Crystals of three elements compared by effective hole mass and band gap

The table lists the effective hole mass and band gap of 8 crystals of three elements, calculated with mBJ in VASP 6.6.1. Geometries were relaxed with r2SCAN+rVV10 in a preceding step.

| crystal | hole mass (mₑ) | band gap (eV) |
|---|---|---|
| ZnPbSe2 (Cm) | 0.351 | 1.165 |
| HgPbSe2 (Cm) | 0.604 | 1.125 |
| Sn8TeS7 (Cm) | 0.489 | 0.908 |
| Si3SnO6 (R-3) | 0.578 | 1.844 |
| CdSnO2 (P4mm) | 0.826 | 1.269 |
| CdPbSe2 (Cm) | 0.220 | 0.741 |
| Sn8TeO7 (Cm) | 0.844 | 1.321 |
| Sn5PbO8 (P-1) | 0.919 | 1.462 |

The band gap is largest for Si3SnO6 (1.844 eV) and smallest for CdPbSe2 (0.741 eV). Band gap and effective hole mass mostly rise together here. Compare Si3SnO6 and CdSnO2: the band gap is 1.844 eV against 1.269 eV, the effective hole mass 0.578 mₑ against 0.826 mₑ, so Si3SnO6 combines a larger band gap with an effective hole mass that is smaller. Series with one element replaced down its group: ZnPbSe2 1.165 eV, CdPbSe2 0.741 eV, HgPbSe2 1.125 eV. The band gap does not change monotonically. Averaged over the 4 crystals that contain oxygen, the band gap is 1.474 eV. The remaining crystals average 0.985 eV.